Crystals that contain cadmium compared by Young's modulus, bulk modulus and maximum zone-centre phonon frequency without LO shift

Here we collect 9 crystals that contain cadmium and list their Young's modulus, bulk modulus and maximum zone-centre phonon frequency without LO shift. All values were calculated with MACE-MPA-0, using MACE.

```
crystal       structure  Young's modulus (GPa)  bulk modulus (GPa)  max. phonon at Γ, no LO shift (cm⁻¹)
CaTiCd4Sb4         P2/m                  33.03                42.9                                 151.5
Mg2Zn3CdSe6        P3m1                  51.86                49.3                                 293.8
MgCd2SnO4          Pmm2                  38.75                52.0                                 523.9
LiLaCdP2           Pmmm                  69.60                61.8                                 332.9
CdSnS3              R-3                  41.51                62.3                                 312.0
Ti4CdP4S         I4/mmm                  53.96                64.5                                 337.7
ZnCdSeO      I2_12_12_1                  57.02                71.9                                 408.7
MgCdCuO3           P3m1                  52.78                99.8                                 539.2
ZnAl3GaCdO8         R3m                 188.17               168.6                                 759.8
```

A higher Young's modulus usually goes with a higher bulk modulus in this table. This is a tendency, and it has exceptions. LiLaCdP2 and MgCdCuO3 run against this: LiLaCdP2 has the higher Young's modulus (69.60 GPa against 52.78 GPa), yet its bulk modulus is lower (61.8 GPa against 99.8 GPa).